### Films that contain rubidium: electron affinity, band gap and surface energy

The table lists electron affinity, band gap and surface energy for 18 films that contain rubidium. All values were calculated with PBE in Quantum ESPRESSO 7.5.

| crystal | crystal structure | film | electron affinity (eV) | band gap (eV) | surface energy (J/m²) |
|---|---|---|---|---|---|
| RbLaO2(11-20) | R-3m | 3.8 Å | 1.2 | 2.130 | 0.524 |
| Rb2KCrF6(110) | Fm-3m | 9.5 Å | 2.3 | 1.881 | 0.354 |
| RbKGeF6(11-20) | P3m1 | 5.9 Å | 2.0 | 5.456 | 0.276 |
| RbNaTiF6(110) | F-43m | 12.0 Å | 3.9 | 4.385 | 0.263 |
| CsRbH2(11-20) | R-3m | 8.8 Å | 0.9 | 2.167 | 0.205 |
| Cs4RbF5(010) | C2/m | 4.3 Å | 0.9 | 4.420 | 0.186 |
| Rb2SnF6(10-10) | P-3m1 | 16.1 Å | 2.1 | 5.253 | 0.158 |
| Rb2BrCl(110) | P4/mmm | 8.7 Å | 1.6 | 3.788 | 0.151 |
| RbAu(110) | CsCl type | 14.8 Å | 2.8 | 0.713 | 0.149 |
| Rb2S(111) | antifluorite | 18.1 Å | 1.1 | 1.779 | 0.146 |
| RbF(001) | rock salt | 11.5 Å | 0.8 | 4.857 | 0.146 |
| RbCuTe(100) | P4/nmm | 11.8 Å | 2.3 | 0.574 | 0.125 |
| CsRbGeF6(110) | F-43m | 6.4 Å | 2.0 | 5.990 | 0.121 |
| RbH(001) | rock salt | 9.0 Å | 0.8 | 2.726 | 0.113 |
| Rb5H4Cl(001) | I4/mmm | 9.3 Å | 0.9 | 2.629 | 0.097 |
| CsRbClF(110) | P4mm | 9.5 Å | 1.2 | 4.472 | 0.084 |
| RbNaHI(110) | P4mm | 6.1 Å | 1.4 | 3.186 | 0.069 |
| Rb2TiCl6(111) | Fm-3m | 17.7 Å | 4.5 | 2.218 | 0.056 |

The electron affinity and the surface energy vary independently of each other in this set, as far as can be seen.